Crystals of space group Pmmm: volumes per atom

For 8 crystals of space group Pmmm, the volumes per atom were calculated with PBE in VASP. The values are given below. Values of mean atomic mass follow directly from the chemical formula.

```
crystal  mean atomic mass (u)  volume per atom (Å³)
MgSiN                   22.13                  11.9
SrLi3                   27.11                  28.2
Si                      28.09                  16.4
Al5P2                   28.12                  24.4
Br                      79.90                  44.0
TaNbO                   96.62                  13.7
ErInC                   98.03                  18.7
PdPtSe2                114.86                  22.4
```

The volume per atom ranges from 11.9 Å³ for MgSiN to 44.0 Å³ for Br. No clear relation between the volume per atom and the mean atomic mass is seen in this table.